Data on crystals of two elements: mean nearest-neighbour distance and shear modulus

Below are the mean nearest-neighbour distance and shear modulus of 9 crystals of two elements. All values come from MS2 calculations run in GPAW.

```
crystal               mean nearest-neighbour distance (Å)  shear modulus (GPa)
NbC (rock salt)                                      2.23               219.70
SiGe (wurtzite)                                      2.40                62.67
SiGe (Pmma)                                          2.38                62.20
Mg2Ge (antifluorite)                                 2.76                45.93
InP (zinc blende)                                    2.55                33.39
GaSb (zinc blende)                                   2.65                33.03
InAs (zinc blende)                                   2.64                27.56
Mg2Sn (antifluorite)                                 2.93                26.47
AgCl (rock salt)                                     2.77                 6.81
```

Across the table, the shear modulus tends to be lower in crystals whose mean nearest-neighbour distance is larger. Mg2Ge departs from this pattern relative to InAs. Its mean nearest-neighbour distance is larger, 2.76 Å against 2.64 Å, while its shear modulus is higher, 45.93 GPa against 27.56 GPa.